**Crystals that contain bismuth and their density of states near the Fermi level, density and formation energy**

For 11 crystals that contain bismuth, the density of states near the Fermi level, density and formation energy were calculated with PBEsol. The calculations were run in VASP, and the results are collected in the table below. The mean atomic mass requires no calculation of the crystal. It is fixed by the composition.

| crystal | DOS within 0.2 eV of the Fermi level (states/eV per atom) | mean atomic mass (u) | density (g/cm³) | formation energy (eV/atom) |
|---|---|---|---|---|
| HoPtBi (P4_2/mmc) | 1.46 | 189.66 | 12.4 | -0.781 |
| LiCuRhBi (F-43m) | 0.59 | 95.59 | 10.1 | -0.056 |
| CdNiBi8 (C222) | 0.55 | 184.29 | 10.7 | 0.049 |
| La2TiBiO6 (P4/mmm) | 0.54 | 63.07 | 7.2 | -2.413 |
| GaAuBi2 (P4/mmm) | 0.45 | 171.16 | 12.0 | 0.079 |
| In3Cu3Bi2N2 (P4mm) | 0.44 | 98.11 | 8.7 | 0.379 |
| CrCoBi2O6 (P4mm) | 0.35 | 62.49 | 9.2 | -1.345 |
| Hf3Bi2S3 (P-62m) | 0.24 | 131.20 | 9.4 | -0.852 |
| Sr2FeBiO6 (P4/mmm) | 0.21 | 53.61 | 6.6 | -1.893 |
| LaBi (rock salt) | 0.15 | 173.94 | 8.2 | -1.064 |
| Ga2InBi2P (I-4m2) | 0.15 | 117.20 | 6.7 | 0.031 |

In general, the density rises with the density of states near the Fermi level, though not in every case. La2TiBiO6 and Hf3Bi2S3 run against this tendency. La2TiBiO6 has the higher density of states near the Fermi level (0.54 states/eV per atom against 0.24 states/eV per atom), yet its density is lower (7.2 g/cm³ against 9.4 g/cm³). A mean density of 7.7 g/cm³ is found for the 3 crystals that contain oxygen. The rest of the table gives a mean of 9.8 g/cm³. Calculations of this kind do not show whether all of these crystals can be made. Some of them exist only on paper.